# Calculated minimum direct gaps of crystals that contain tungsten

Below are calculated minimum direct gaps for 12 crystals that contain tungsten. The values come from LAK calculations run in VASP. Structure relaxation was done separately, with PBE, before these calculations. Mean atomic masses are taken from the chemical formula, not calculated.

| crystal | structure | mean atomic mass (u) | minimum direct gap (eV) |
|---|---|---|---|
| WO3 | Im-3 | 58.0 | 0.96 |
| BaSrMgWO6 | F-43m | 52.9 | 3.47 |
| WO3 | P4/nmm | 58.0 | 1.12 |
| WO3 | P2_1/c | 58.0 | 1.72 |
| WMoO6 | Fm-3m | 47.0 | 0.57 |
| Cd2WGeO6 | R3 | 57.7 | 1.70 |
| WO3 | Pbca | 58.0 | 1.79 |
| HfWO5 | Pc | 63.2 | 1.43 |
| W2MoO9 | Cmmm | 50.6 | 1.39 |
| WMoO6 | P2_1/m | 47.0 | 0.56 |
| HfWO5 | Pm | 63.2 | 1.16 |
| ZnWO4 | P2/c | 52.2 | 3.30 |

The minimum direct gap does not follow the mean atomic mass in any clear way. Averaged over the 3 crystals that contain molybdenum, the minimum direct gap is 0.84 eV, against 1.85 eV for the rest. In the table, WMoO6 (P2_1/m) has the smallest minimum direct gap, 0.56 eV, and BaSrMgWO6 the largest, 3.47 eV.